Maximum shift of a host atom and outward shift of the neighbours of point defects in crystals that contain antimony from calculation

Calculated maximum shift of a host atom and outward shift of the neighbours of 6 point defects in crystals that contain antimony are collected in the table. All values were obtained with PBEsol+D3(BJ) in SIESTA 5.4.2.

```
crystal      crystal structure                                                       defect  max. shift of a host atom (Å)  mean outward shift of neighbours (Å)
Sb4Te5Se                     –  Sb vacancy (next to 1 Se and 5 Te), sheet, cell of 19 atoms                          1.137                                  -0.1
Al3In3Sb4P2               P3m1                    P vacancy (site 2 of 2), cell of 35 atoms                          0.770                                  -0.4
KMgSb                   P4/nmm                                 Sb vacancy, cell of 23 atoms                          0.172                                  -0.1
Ga6Sb2As3P                  Cm            Ga-on-As antisite (site 3 of 3), cell of 24 atoms                          0.168                                   0.0
BiSbTe3                   R-3m                          Bi-on-Sb antisite, cell of 30 atoms                          0.068                                   0.1
BiSb3Te3Se3                  –     Se-on-Te antisite (site 3 of 3), sheet, cell of 20 atoms                          0.030                                   0.0
```

Of the crystals in the table, the Bi-on-Sb antisite in BiSbTe3 has the largest outward shift of the neighbours (0.1 Å) and the P vacancy in Al3In3Sb4P2 the smallest outward shift of the neighbours (-0.4 Å). Crystals with a larger maximum shift of a host atom tend to have a smaller outward shift of the neighbours. Compared with the P vacancy in Al3In3Sb4P2, the Sb vacancy in Sb4Te5Se has a larger maximum shift of a host atom (1.137 Å against 0.770 Å) but a larger outward shift of the neighbours (-0.1 Å against -0.4 Å), contrary to the trend. The 3 crystals that contain tellurium have a mean outward shift of the neighbours of 0.0 Å, compared with -0.2 Å for the others.